Below are 15 crystals of space group Pm-3m with their formation energy, mean nearest-neighbour distance and density, as calculated in MACE 0.3.16 with MACE-MPA-0.

```
crystal   formation energy (eV/atom)  mean nearest-neighbour distance (Å)  density (g/cm³)
Sr4SeS3                      -2.1231                                 3.06              3.8
Hf4C3N                       -1.2859                                 2.30             13.0
Sr3GaO                       -1.2753                                 2.78              4.3
ZnCd3O4                      -1.1589                                 2.34              7.5
Sr3ZnO                       -1.1442                                 2.81              4.1
Ba3ZnO                       -1.0511                                 2.98              4.9
TaNb3N4                      -0.9194                                 2.23              9.7
Rb3AuO                       -0.7356                                 3.00              4.6
Y3SbC                        -0.6791                                 2.65              5.7
Al3InN4                      -0.6545                                 2.14              5.3
MgPb3S4                      -0.6422                                 2.94              6.3
CdPb3S4                      -0.4894                                 2.95              6.9
Mn3GeC                       -0.1379                                 2.09              7.2
Mn3ZnC                       -0.0735                                 2.09              7.0
Ga3InAs4                     -0.0222                                 2.73              6.4
```

The density ranges from 3.8 g/cm³ for Sr4SeS3 up to 13.0 g/cm³ for Hf4C3N. There is a rough trend that the mean nearest-neighbour distance is smaller where the density is higher. CdPb3S4 and Al3InN4 do not follow this. The density of CdPb3S4 is higher (6.9 g/cm³ versus 5.3 g/cm³), but its mean nearest-neighbour distance of 2.95 Å is larger than the 2.14 Å of Al3InN4.